### Calculated work function and density of states near the Fermi level of films that contain cobalt

For 9 films that contain cobalt, the work function and density of states near the Fermi level listed here were calculated with optB86b-vdW, using VASP 6.6.1. Before these calculations, the structures were relaxed with another method, r2SCAN.

```
crystal           crystal structure    film  work function (eV)  DOS within 0.2 eV of the Fermi level (states/eV per atom)
ThCoSi3(100)                   I4mm  12.4 Å                 4.1                                                      0.416
Co2PdSi6(10-10)               P-3m1   6.5 Å                 5.1                                                      0.472
ZrCoBC(100)                  P4/nmm  10.1 Å                 4.5                                                      0.504
Al4CoIr2(0001)                 R-3m  13.3 Å                 4.6                                                      0.513
Al5Co2NiIr2(110)               P2/m  10.6 Å                 4.6                                                      0.549
CoIrSiGe(001)                  P2_1  14.1 Å                 4.9                                                      0.649
CoPtSiGe(100)                Pmn2_1   7.0 Å                 4.9                                                      0.659
CoSi2(111)                 fluorite   9.2 Å                 5.3                                                      0.722
CoPt3(111)               Cu3Au type   6.6 Å                 5.6                                                      1.602
```

Between ThCoSi3(100) and CoPt3(111) lies the full spread in work function, from 4.1 eV to 5.6 eV. Where the density of states near the Fermi level is higher, the work function is usually larger too. One exception is Al5Co2NiIr2(110): its density of states near the Fermi level is higher than that of Co2PdSi6(10-10) (0.549 states/eV per atom against 0.472 states/eV per atom), yet its work function, 4.6 eV, is smaller than that of Co2PdSi6(10-10), 5.1 eV.